**Longitudinal speed of sound, Debye temperature and Poisson's ratio of crystals of four elements**

Below are the calculated longitudinal speed of sound, Debye temperature and Poisson's ratio of 10 crystals of four elements. The calculations used PET-OMAD-S as implemented in UPET.

```json
[
  {"crystal": "GaCdPd10As2 (Pmmm)", "longitudinal speed of sound (km/s)": 4.76, "elastic Debye temperature (K)": 315, "Poisson's ratio": 0.34},
  {"crystal": "Ga2In2AsN3 (Pm)", "longitudinal speed of sound (km/s)": 5.14, "elastic Debye temperature (K)": 338, "Poisson's ratio": 0.34},
  {"crystal": "GaHgSbTe (R3m)", "longitudinal speed of sound (km/s)": 3.14, "elastic Debye temperature (K)": 173, "Poisson's ratio": 0.31},
  {"crystal": "Cd2SiGeAs4 (I-4)", "longitudinal speed of sound (km/s)": 4.33, "elastic Debye temperature (K)": 266, "Poisson's ratio": 0.30},
  {"crystal": "Zn4SiSn3As8 (C2)", "longitudinal speed of sound (km/s)": 4.27, "elastic Debye temperature (K)": 268, "Poisson's ratio": 0.29},
  {"crystal": "AlGa3In2P6 (Cm)", "longitudinal speed of sound (km/s)": 5.48, "elastic Debye temperature (K)": 359, "Poisson's ratio": 0.28},
  {"crystal": "Zn2GeSnAs4 (I-4)", "longitudinal speed of sound (km/s)": 4.39, "elastic Debye temperature (K)": 283, "Poisson's ratio": 0.27},
  {"crystal": "ZrTiV2Si4 (Pm)", "longitudinal speed of sound (km/s)": 7.51, "elastic Debye temperature (K)": 596, "Poisson's ratio": 0.24},
  {"crystal": "Li2ZrMoO6 (R3)", "longitudinal speed of sound (km/s)": 6.35, "elastic Debye temperature (K)": 561, "Poisson's ratio": 0.23},
  {"crystal": "BaMg2SbAs (C2/m)", "longitudinal speed of sound (km/s)": 4.21, "elastic Debye temperature (K)": 269, "Poisson's ratio": 0.23}
]
```

There is a general tendency for a higher Debye temperature to go with a higher longitudinal speed of sound. A departure from this pattern is seen for BaMg2SbAs and Cd2SiGeAs4. Their Debye temperatures are 269 K and 266 K, so BaMg2SbAs has the higher Debye temperature, but the longitudinal speeds of sound are 4.21 km/s and 4.33 km/s, so the longitudinal speed of sound of BaMg2SbAs is lower. Separating the table into crystals that contain arsenic and those that do not gives mean Debye temperatures of 290 K for the 6 in the first group and 422 K for the rest. Among these crystals, ZrTiV2Si4 has the highest Debye temperature, 596 K, and GaHgSbTe has the lowest, 173 K.